**Formation energy, density and Fermi velocity of crystals that contain lanthanum: Calculated Values**

This table covers 12 crystals that contain lanthanum. Their formation energy, density and Fermi velocity come from PBEsol calculations run in SIESTA 5.4.2.

| crystal | structure | formation energy (eV/atom) | density (g/cm³) | mean Fermi velocity (×10⁵ m/s) |
|---|---|---|---|---|
| La2ScTa | Pmm2 | 0.46 | 8.20 | 2.4 |
| LaN2 | I4/mmm | −1.28 | 6.51 | 4.7 |
| LaTiPt2 | Heusler | −0.59 | 12.25 | 3.3 |
| LaAu | Cmcm | −0.77 | 10.65 | 4.4 |
| Li3La | Cu3Au type | 0.31 | 2.53 | 1.5 |
| La2ScTi | Pmm2 | 0.32 | 5.84 | 1.7 |
| La2ScHf | Pmm2 | 0.24 | 7.55 | 2.1 |
| LaTl3 | Cu3Au type | −0.37 | 11.20 | 6.6 |
| LaMnZn2 | P4/mmm | 0.03 | 7.45 | 3.8 |
| LaMnCu2 | P4/mmm | 0.17 | 7.82 | 4.2 |
| LaO2 | I4/mmm | −2.70 | 7.10 | 5.5 |
| LaMnAu2 | P4/mmm | −0.32 | 12.14 | 4.6 |

Where the formation energy is higher, the Fermi velocity is usually lower. Compare La2ScTa with Li3La: the formation energy is 0.46 eV/atom against 0.31 eV/atom, while the Fermi velocity is 2.4 ×10⁵ m/s against 1.5 ×10⁵ m/s, so La2ScTa has the higher Fermi velocity despite the higher formation energy. LaTl3 has the highest Fermi velocity, 6.6 ×10⁵ m/s, while Li3La has the lowest, 1.5 ×10⁵ m/s. A mean Fermi velocity of 2.1 ×10⁵ m/s holds for the 3 crystals that contain scandium. The remaining ones average 4.3 ×10⁵ m/s.